**Worked example: mean nearest-neighbour distance and density of crystals that contain tellurium**

Let us work through a set of 9 crystals that contain tellurium. Their mean nearest-neighbour distance and density were calculated with VASP at the LDA level and are listed below.

| crystal | structure | mean nearest-neighbour distance (Å) | density (g/cm³) |
|---|---|---|---|
| Zn2Cd2TeSe3 | R3m | 2.5106 | 5.8 |
| FeRuTe4 | P2/m | 2.5285 | 8.7 |
| ScCoTeSe | P3m1 | 2.5215 | 7.2 |
| Ga2TeSe | P-3m1 | 2.4751 | 5.5 |
| PdTeSe | P-3m1 | 2.5834 | 8.2 |
| Pb4Te2SeS | R3m | 3.0551 | 8.5 |
| ZnCdHg2Te2S2 | P3m1 | 2.5049 | 6.8 |
| Hg5Te3Se2 | R-3m | 2.8897 | 10.3 |
| Zn3Hg2Te4Se | Imm2 | 2.6174 | 6.9 |

If we sort by mean nearest-neighbour distance, Pb4Te2SeS comes out on top with 3.0551 Å and Ga2TeSe ends up last with 2.4751 Å. Comparing the columns, crystals with a larger mean nearest-neighbour distance mostly have a higher density as well. A departure from this is found for Zn3Hg2Te4Se and FeRuTe4. Although the mean nearest-neighbour distance of Zn3Hg2Te4Se is larger (2.6174 Å versus 2.5285 Å), its density is lower (6.9 g/cm³ versus 8.7 g/cm³).